**Crystals of space group P-3m1: calculated elastic constant C13, elastic constant C12 and volume per atom**

The table below gives the elastic constant C13, elastic constant C12 and volume per atom for 12 crystals of space group P-3m1, all of them calculated with PET-OMAD-S in UPET.

| crystal | C13 (GPa) | C12 (GPa) | volume per atom (Å³) |
|---|---|---|---|
| W5Mo4 | 212 | 207.10 | 15.5 |
| Ta3WN4 | 172 | 201.73 | 10.5 |
| Nb4W5 | 175 | 174.11 | 16.5 |
| Ti2VC3 | 158 | 132.46 | 9.5 |
| HfTaAlC | 98 | 82.34 | 15.2 |
| Sc2C | 20 | 46.88 | 17.5 |
| HgPb2Te3 | 37 | 44.91 | 31.2 |
| Ge3SeS2 | 55 | 37.18 | 19.8 |
| SrGa2H2 | 20 | 31.51 | 15.0 |
| BaMg2As2 | 25 | 28.97 | 26.5 |
| BaCd2Sb2 | 27 | 26.30 | 31.4 |
| K2PdC2 | 11 | 17.59 | 23.4 |

- The elastic constant C13 and the elastic constant C12 broadly go together in this table. A higher elastic constant C13 usually comes with a higher elastic constant C12.
- An exception is BaCd2Sb2: its elastic constant C13 of 27 GPa is higher than that of Sc2C (20 GPa), but its elastic constant C12 is lower, 26.30 GPa compared with 46.88 GPa.
- The elastic constant C12 ranges from 17.59 GPa for K2PdC2 to 207.10 GPa for W5Mo4.